Crystals that contain nitrogen: density and mean nearest-neighbour distance

The following table gathers 11 crystals that contain nitrogen, together with their density and mean nearest-neighbour distance as calculated at the PBEsol level in Quantum ESPRESSO 7.5. The column with the mean atomic mass is derived from the formula and does not come from the calculations.

```
crystal            density (g/cm³)  mean atomic mass (u)  mean nearest-neighbour distance (Å)
Hf3CN2 (C2/m)                13.65                    96                                 2.26
TaNbN2 (Fdd2)                11.78                    75                                 2.21
Hf3Nb2Mo3N8 (Pm)             10.89                    70                                 2.20
Zr4Nb2C3N3 (P3m1)             7.42                    52                                 2.26
Zr2CN (P-6m2)                 7.05                    52                                 2.28
YNbSeN2 (P-6m2)               6.27                    58                                 2.21
CsReN2F2 (C2/c)               5.73                    64                                 2.01
ScInN2 (Cm)                   5.31                    47                                 2.10
Zn2NCl (Pna2_1)               4.60                    45                                 2.03
AlB3As2N2 (P3m1)              4.49                    30                                 1.84
Al2BN3 (P-3m1)                4.05                    18                                 1.92
```

Of all the crystals here, Hf3CN2 has the highest density (13.65 g/cm³), while Al2BN3 has the lowest (4.05 g/cm³). Crystals with a higher density tend to have a higher mean atomic mass as well. Contrary to this tendency, Zr4Nb2C3N3 has a higher density than CsReN2F2 (7.42 g/cm³ against 5.73 g/cm³), while its mean atomic mass is lower (52 u against 64 u). Although the atoms of CsReN2F2 are heavier, it is the less dense of the two, because they take up more room: 18.62 Å³ per atom against 11.72 Å³ for Zr4Nb2C3N3. Since density is the mean atomic mass divided by the volume per atom, this larger volume accounts for the result.